Below are the minimum direct gaps of 8 crystals that contain platinum. They were calculated with PBE. The program was Quantum ESPRESSO. The structures used here were not relaxed with the same method. Their relaxation had been done with PBEsol. The column for mean atomic mass needs no calculation. It is taken from the chemical formula.

```
crystal            minimum direct gap (eV)  mean atomic mass (u)
Rb2PtCl4 (P4/mmm)                    1.991                  72.5
ZnPtF6 (R-3m)                        2.733                  46.8
PtGeF6 (R-3m)                        2.171                  47.7
Ba2PtH6 (Cmce)                       1.666                  52.9
PtP2 (Pa-3)                          1.603                  85.7
CdPtF6 (R-3m)                        2.600                  52.7
Ca4PtO6 (R-3c)                       2.466                  41.0
HgPtF6 (R-3m)                        1.650                  63.7
```

- Crystals with a higher mean atomic mass mostly have a smaller minimum direct gap.
- Rb2PtCl4 and Ba2PtH6 form an exception. Rb2PtCl4 has the higher mean atomic mass of the two, with 72.5 u against 52.9 u. Its minimum direct gap, however, is larger, with 1.991 eV against 1.666 eV.
- Among these crystals, the minimum direct gap is largest for ZnPtF6 (2.733 eV). It is smallest for PtP2 (1.603 eV).
- Going down the group in ZnPtF6 2.733 eV, CdPtF6 2.600 eV, HgPtF6 1.650 eV, the minimum direct gap decreases step by step.